### Crystals that contain gallium, band gaps from calculation

The band gaps of 13 crystals that contain gallium were calculated with HSE06 in VASP and are tabulated below. Structures had previously been relaxed with LDA. The mean atomic mass is not a calculated result but follows from the chemical formula.

```
crystal               mean atomic mass (u)  band gap (eV)
Ga3In2AuSb6 (P3m1)                     114           0.00
GaInSbAs (R3m)                          95           0.72
GaInAs2 (P-4m2)                         84           0.89
Al3Ga3Sb5As (Cm)                        81           0.67
Al2Ga3Sb3As2 (R3m)                      78           0.48
GaCuSe2 (I-42d)                         73           1.45
Ba2GaInO4F2 (I4/mmm)                    56           3.31
Ba2ScGaO4F2 (I4/mmm)                    49           5.27
GaInO3 (P6_3/mmc)                       47           3.47
ScAl2GaP4 (Pm)                          37           2.34
Sc5GaN6 (P-62m)                         32           1.86
Sc2AlGaO6 (P-6m2)                       28           5.22
Sc2AlGaO6 (R3)                          28           6.33
```

The band gap ranges from 0.00 eV for Ga3In2AuSb6 to 6.33 eV for Sc2AlGaO6 (R3). A larger band gap tends to go with a lower mean atomic mass. The tendency does not hold for Ba2ScGaO4F2 and Sc5GaN6: the band gap of Ba2ScGaO4F2 is larger (5.27 eV against 1.86 eV), while its mean atomic mass is higher (49 u against 32 u).